**Calculated maximum shift of a host atom, gap between filled and empty levels and outward shift of the neighbours of point defects in crystals that contain cadmium**

Values of maximum shift of a host atom, gap between filled and empty levels and outward shift of the neighbours for 11 point defects in crystals that contain cadmium are given below. They were calculated with the unnamed code at the r2SCAN level.

| crystal | crystal structure | defect | max. shift of a host atom (Å) | gap between filled and empty levels (eV) | mean outward shift of neighbours (Å) |
|---|---|---|---|---|---|
| Zn5CdTeSe5 | Cm | Te-on-Zn antisite (site 2 of 5), cell of 36 atoms | 0.6 | 0.722 | 0.29 |
| Zn2CdTe3 | P3m1 | Cd-on-Zn antisite (site 1 of 2), cell of 24 atoms | 0.2 | 1.375 | 0.13 |
| CdSnO3 | R3c | Sn-on-Cd antisite, cell of 40 atoms | 0.1 | 0.618 | 0.10 |
| MgCdSeS | P3m1 | Se-on-S antisite, cell of 36 atoms | 0.1 | 1.988 | 0.09 |
| Cd2Hg2Te3Se | R3m | Te-on-Hg antisite (next to 3 Se and 1 Te), cell of 32 atoms | 0.2 | 0.159 | 0.09 |
| Cd3TeSe2 | Cmc2_1 | Se-on-Cd antisite (next to 3 Se and 1 Te), cell of 36 atoms | 0.2 | 1.005 | 0.08 |
| Zn4CdTeSe4 | R3m | Se vacancy (site 1 of 4), cell of 29 atoms | 0.9 | 0.117 | -0.05 |
| Cd2SnS3 | P-3m1 | S vacancy (next to 3 Cd and 3 Sn), cell of 23 atoms | 0.3 | 0.041 | -0.05 |
| CdSnAs2 | P-4m2 | As vacancy, cell of 31 atoms | 0.4 | 0.000 | -0.07 |
| Cd2TeSe | P-4m2 | Cd vacancy, cell of 31 atoms | 0.3 | 0.000 | -0.21 |
| Zn2CdSe3 | P3m1 | Cd vacancy (site 1 of 2), cell of 47 atoms | 0.2 | 0.000 | -0.23 |

The Te-on-Zn antisite in Zn5CdTeSe5 has the largest outward shift of the neighbours in the table, at 0.29 Å. The Cd vacancy in Zn2CdSe3 has the smallest, at -0.23 Å. In most cases, the crystal with the larger gap between filled and empty levels also has the larger outward shift of the neighbours. The tendency does not hold for the Se-on-S antisite in MgCdSeS and the Te-on-Zn antisite in Zn5CdTeSe5. Here the Se-on-S antisite in MgCdSeS has the larger gap between filled and empty levels, 1.988 eV against 0.722 eV, but a smaller outward shift of the neighbours, 0.09 Å against 0.29 Å.